The table lists density of states near the Fermi level and Fermi velocity for 10 crystals of three elements. All values were calculated with PBEsol in the unnamed plane-wave code. Before these calculations, all structures had been relaxed with PBE.

```
crystal,structure,DOS within 0.2 eV of the Fermi level (states/eV per atom),mean Fermi velocity (×10⁵ m/s)
MnCo2Ni,Pmm2,1.52,1.81
MnFeNi,I4mm,1.43,2.26
MnCo2Pt,Pmm2,1.42,1.97
FeCoNi,I4mm,1.31,1.79
Fe2CoNi,Cm,0.92,2.61
MnCo2Pd,P4mm,0.74,3.04
Cd2PdPt,C2/m,0.47,6.35
Hg2PdPt,C2/m,0.41,6.85
Mg2PdPt,C2/m,0.40,7.25
In2PdPt,C2/m,0.37,7.97
```

The density of states near the Fermi level is highest for MnCo2Ni and lowest for In2PdPt, at 1.52 states/eV per atom and 0.37 states/eV per atom respectively. As a rule, the entries with a higher Fermi velocity are those with a lower density of states near the Fermi level. The trend does not hold for MnFeNi and FeCoNi. Although the Fermi velocity of MnFeNi is higher (2.26 ×10⁵ m/s versus 1.79 ×10⁵ m/s), its density of states near the Fermi level is higher (1.43 states/eV per atom versus 1.31 states/eV per atom). The mean density of states near the Fermi level is 0.48 states/eV per atom among the 5 crystals that contain palladium and 1.32 states/eV per atom among the others.